Here 9 crystals of three elements are set side by side by their maximum zone-centre phonon frequency without LO shift, Poisson's ratio and bulk modulus. Every value was computed with PET-OMat-S using UPET 0.3.1.

```
crystal	structure	max. phonon at Γ, no LO shift (cm⁻¹)	Poisson's ratio	bulk modulus (GPa)
ZnSnSe2	R-3m	150.1	0.37	56
Al2CoAg	Heusler	271.9	0.36	129
Cu2SbBr	R-3m	165.2	0.36	58
TiNbCo2	P4/mmm	280.1	0.35	181
TaWO5	Amm2	853.3	0.33	200
TaW2Mo	Cmm2	226.4	0.32	257
TaNb3P4	C2	389.8	0.26	189
ScVSi2	Pmc2_1	448.9	0.23	126
TiNb3N4	Imm2	637.6	0.23	300
```

Of all the crystals listed, TaWO5 has the highest maximum zone-centre phonon frequency without LO shift, namely 853.3 cm⁻¹, and ZnSnSe2 the lowest, namely 150.1 cm⁻¹. There is a general trend linking the two properties. Crystals whose maximum zone-centre phonon frequency without LO shift is higher mostly have a Poisson's ratio that is lower. Not every crystal follows suit. Although TiNbCo2 exceeds TaW2Mo in maximum zone-centre phonon frequency without LO shift, with 280.1 cm⁻¹ against 226.4 cm⁻¹, its Poisson's ratio of 0.35 is higher than that of TaW2Mo, which is 0.32.